Films that contain oxygen: ionisation energy, electron affinity and band gap

The ionisation energy, electron affinity and band gap given here for 9 films that contain oxygen are computed values. They come from PBE+D3 calculations carried out with VASP. All calculations start from structures that PBE had already relaxed.

| crystal | crystal structure | film | ionisation energy (eV) | electron affinity (eV) | band gap (eV) |
|---|---|---|---|---|---|
| Ga2O3(11-20) | R-3 | 7.6 Å | 7.73 | 5.70 | 2.0 |
| SiGeO4(010) | P2_1/c | 8.7 Å | 8.39 | 5.59 | 2.8 |
| SiCO4(110) | C222_1 | 13.5 Å | 8.66 | 5.54 | 3.1 |
| Cd2SnO4(010) | Pbam | 15.2 Å | 5.85 | 5.36 | 0.5 |
| SiO2(100) | P4_12_12 | 10.2 Å | 7.15 | 4.95 | 2.2 |
| Mg2SnO4(100) | Pbam | 7.8 Å | 6.53 | 4.85 | 1.7 |
| SiGeN2O(010) | Cm | 6.0 Å | 6.54 | 4.76 | 1.8 |
| ZnO(10-10) | wurtzite | 5.7 Å | 5.85 | 4.54 | 1.3 |
| LaAgO2(11-20) | R-3m | 5.8 Å | 3.93 | 1.79 | 2.1 |

Of all crystals listed, Ga2O3(11-20) has the largest electron affinity (5.70 eV). LaAgO2(11-20) has the smallest electron affinity (1.79 eV). Crystals with a larger electron affinity tend to have a higher ionisation energy. The trend is not strict. An example against the trend is Cd2SnO4(010). Its electron affinity of 5.36 eV exceeds the 4.76 eV of SiGeN2O(010). Its ionisation energy of 5.85 eV is nonetheless lower than that of SiGeN2O(010), which is 6.54 eV.